The table holds calculated change in volume per atom and distance to the site's neighbours. It covers 10 point defects in crystals that contain silicon. The method is rVV10, and the program is the unnamed code.

```
crystal   crystal structure                      defect  change in volume (%)  mean distance to neighbours (Å)
SiBi4Te7              P-3m1                      25% Pb                -1.160                            3.249
MgSiTe3                 R3m  Bi-doped, cell of 35 atoms                 1.985                            3.126
InSiTe3               P-31m  Bi-doped, cell of 30 atoms                -0.470                            2.707
SiSe2                  Ibam  Sb-doped, cell of 48 atoms                 1.253                            2.680
SiTe2             CdI2 type  Ni-doped, cell of 27 atoms                -1.752                            2.653
SiS2                 P2_1/c  In-doped, cell of 36 atoms                 1.790                            2.496
NiSi2              fluorite  Mo-doped, cell of 48 atoms                 1.487                            2.481
SiSnS4                P-4m2  Br-doped, cell of 24 atoms                 2.653                            2.478
YSiTe3                P-31m   P-doped, cell of 30 atoms                -2.458                            2.209
CuSiO3                 Pmma                    12.5% Al                -0.445                            1.782
```

The change in volume per atom ranges from -2.458 % for P-doped YSiTe3 to 2.653 % for Br-doped SiSnS4. In this table, change in volume per atom and distance to the site's neighbours show no clear relation. The 5 crystals that contain tellurium have a mean change in volume per atom of -0.771 %. The others have a mean of 1.348 %.